**Computed band gaps of crystals that contain tantalum**

We computed band gaps with G0W0@PBE in ABINIT 10.8.3 for 9 crystals that contain tantalum, and the table gives the results. For the structures, we relied on a prior relaxation with PBEsol. The mean atomic mass simply comes from the formula and is not an output of the calculations.

```
crystal                    mean atomic mass (u)  band gap (eV)
TaCoSn (half-Heusler)                    119.53            1.3
TaAgO3 (cubic perovskite)                 67.36            2.7
TaBiO4 (Cmmm)                             75.65            2.8
LaTaO4 (P-4m2)                            63.98            3.3
KTaO3 (cubic perovskite)                  53.61            3.4
YTaO4 (P-4m2)                             55.64            3.8
TaInO4 (P-4m2)                            59.96            4.1
ScTaO4 (Cmmm)                             48.32            4.1
TaAlO4 (P-4m2)                            45.32            4.7
```

The mean atomic mass and the band gap tend to move in opposite directions: where the mean atomic mass is higher, the band gap is mostly smaller. Look at TaInO4 and KTaO3 to see that the rule is not strict: TaInO4 has a higher mean atomic mass (59.96 u against 53.61 u), but a larger band gap (4.1 eV against 3.4 eV). For the band gap, the extremes are TaAlO4 (4.7 eV) and TaCoSn (1.3 eV).